Crystals that contain zirconium: density of states near the Fermi level and electron mean free path at 300 K

We ran PBEsol calculations in the unnamed code on 8 crystals that contain zirconium, and the table shows the resulting density of states near the Fermi level and electron mean free path at 300 K.

```
crystal  structure  DOS within 0.2 eV of the Fermi level (states/eV per atom)  electron mean free path at 300 K (nm)
Zr3O        P6_322                                                      0.706                                    2.3
Sc2ZrN3      P-3m1                                                      0.172                                   10.6
Zr4C3N       Pm-3m                                                      0.206                                   10.6
ZrTi2O        Cmmm                                                      0.635                                    5.4
Zr2N          Pnnm                                                      0.520                                    7.1
ZrTi2C        Cmmm                                                      0.894                                    4.2
Zr2Si        P-62m                                                      0.788                                    5.1
ZrTi2N        Cmmm                                                      0.446                                   11.3
```

Sorting the table by density of states near the Fermi level shows the electron mean free path at 300 K mostly falling, so crystals with a higher density of states near the Fermi level usually have a shorter electron mean free path at 300 K. ZrTi2N and Sc2ZrN3 break the pattern: ZrTi2N has the higher density of states near the Fermi level of the two (0.446 states/eV per atom versus 0.172 states/eV per atom), and still its electron mean free path at 300 K (11.3 nm) is longer than that of Sc2ZrN3 (10.6 nm).

If we separate out the 4 crystals that contain nitrogen, their mean density of states near the Fermi level is 0.336 states/eV per atom, against 0.756 states/eV per atom for the remainder of the table. The highest density of states near the Fermi level in the table belongs to ZrTi2C (0.894 states/eV per atom), and the lowest to Sc2ZrN3 (0.172 states/eV per atom).